**Comparing effective hole mass and band gap in crystals that contain selenium**

Each row of the table is one of 14 crystals that contain selenium, and the columns give the effective hole mass and band gap. These numbers were not measured but calculated, with PBEsol in VASP.

| crystal | structure | hole mass (mₑ) | band gap (eV) |
|---|---|---|---|
| PdPtSe2S2 | P-1 | 0.673 | 0.394 |
| Pb7Bi4Se13 | C2/m | 1.139 | 0.404 |
| Sc3SbTe5Se | Cm | 0.347 | 0.515 |
| Mg8Hg4TeSe4S7 | P3m1 | 0.227 | 0.603 |
| ScCuSe2 | R-3m | 0.343 | 0.716 |
| BaSeS3 | P2_1/m | 0.620 | 0.836 |
| LuAgSe2 | P2_12_12_1 | 0.496 | 0.989 |
| Rb2Pt3Se2S2 | Fmm2 | 0.831 | 1.114 |
| Mg4TeSe3 | P3m1 | 0.498 | 1.589 |
| Mg3Se2S | P-3m1 | 0.401 | 1.856 |
| Mg6Te5Se | P3m1 | 0.479 | 1.953 |
| CaY2Se4 | spinel | 0.657 | 2.038 |
| Be4CdSe5 | I-4m2 | 0.422 | 2.224 |
| Mg3TeSe2 | Cmc2_1 | 0.529 | 2.372 |

It is natural to ask whether the effective hole mass and the band gap are linked. For the crystals in this table, there is no clear sign that they are.